**Mean nearest-neighbour distance and minimum optical phonon frequency of crystals of space group Cmmm**

For 14 crystals of space group Cmmm we compute the mean nearest-neighbour distance and minimum optical phonon frequency with PET-OMat-S, using UPET, and collect the results in the table below.

```
crystal    mean nearest-neighbour distance (Å)  min. optical phonon at Γ (cm⁻¹)
VCoO4                                     1.89                             -213
AlSbSe2O2                                 2.15                             -118
SnTeO4                                    2.12                              -80
ZrSi3O8                                   1.83                              -79
TaFeSe4                                   2.44                               12
YGa3Ni                                    2.54                               35
HfSi3O8                                   1.82                               44
TiTaN                                     2.09                               68
InAsO4                                    1.91                               68
NbTeO                                     2.34                               78
Zr2GaInN4                                 2.26                               79
ScInN2                                    2.28                              108
TaAl3                                     2.74                              118
TiSi3O8                                   1.80                              123
```

The data reveal no systematic link between the mean nearest-neighbour distance and the minimum optical phonon frequency. The series TiSi3O8 123 cm⁻¹, ZrSi3O8 -79 cm⁻¹, HfSi3O8 44 cm⁻¹ changes only one element, moving down its group, but the minimum optical phonon frequency follows no single direction. The mean minimum optical phonon frequency is -22 cm⁻¹ among the 8 crystals that contain oxygen and 70 cm⁻¹ among the others. Consider SnTeO4 and TiTaN. Their mean nearest-neighbour distance nearly coincides at 2.12 Å and 2.09 Å, while the minimum optical phonon frequency takes the distinct values -80 cm⁻¹ and 68 cm⁻¹. A minus sign in front of a phonon frequency marks it as imaginary. The structure that yields it does not remain stable in this form.